The table below lists Fermi velocity and mean nearest-neighbour distance for 10 crystals that contain platinum, all calculated with PBEsol in Quantum ESPRESSO.

```
crystal  structure  mean Fermi velocity (×10⁵ m/s)  mean nearest-neighbour distance (Å)
FeCoPt2    Heusler                            2.42                                 2.59
NiPtRu2       Pmmm                            2.99                                 2.52
NiPtRu2      P-6m2                            3.11                                 2.56
TiPt        P4/nmm                            3.20                                 2.59
TiPtRuW       P4mm                            3.33                                 2.58
PtMo          Pmma                            3.79                                 2.72
LaPt          Cmcm                            5.56                                 3.00
AgAuPt2       P2/m                            6.29                                 2.78
LiInPt2     P4/mmm                            8.06                                 2.75
PtSn     NiAs type                            9.70                                 2.73
```

There is a clear tendency in the table for a larger mean nearest-neighbour distance to come with a higher Fermi velocity. Look at LaPt and PtSn to see that the rule is not strict: LaPt has a larger mean nearest-neighbour distance (3.00 Å against 2.73 Å), but a lower Fermi velocity (5.56 ×10⁵ m/s against 9.70 ×10⁵ m/s). Compare PtMo and PtSn: almost equal in mean nearest-neighbour distance (2.72 Å against 2.73 Å), but well apart in Fermi velocity (3.79 ×10⁵ m/s against 9.70 ×10⁵ m/s).